Comparing change in volume per atom, maximum atomic spin moment and distance to the site's neighbours in point defects in crystals that contain oxygen

Here we look at 6 point defects in crystals that contain oxygen. For each one, the table gives the change in volume per atom, maximum atomic spin moment and distance to the site's neighbours, calculated with PBE+U using SIESTA.

```
crystal,crystal structure,defect,change in volume (%),max. spin moment of an atom (μB),mean distance to neighbours (Å)
MgZnO2,R3m,"Ni-doped, cell of 28 atoms",-0.07,1.8,2.0108
ZrTiPb2O6,Pmm2,16.7% N,1.59,0.7,2.1224
HfTi3O8,P2/m,6.25% Cl,5.44,0.5,2.4027
SrTiO3,Cm,"25% V, +0.75% biaxial strain in the (11-20) plane",-0.41,1.0,1.9664
TiO2,Fd-3m,"Ga-doped, cell of 24 atoms",0.06,0.1,1.8519
Sr2HfTiO6,I4/m,16.7% N,2.04,0.7,2.0834
```

In this table, a larger change in volume per atom mostly comes with a larger distance to the site's neighbours. We should read this as a tendency, since not every pair of crystals follows it. We can see an exception when we compare Ga-doped TiO2 with Ni-doped MgZnO2. Ga-doped TiO2 has the larger change in volume per atom (0.06 % against -0.07 %), and yet its distance to the site's neighbours of 1.8519 Å is smaller than the 2.0108 Å of Ni-doped MgZnO2. The crystal with the largest distance to the site's neighbours is HfTi3O8 with 6.25% Cl (2.4027 Å), and the one with the smallest distance to the site's neighbours is Ga-doped TiO2 (1.8519 Å).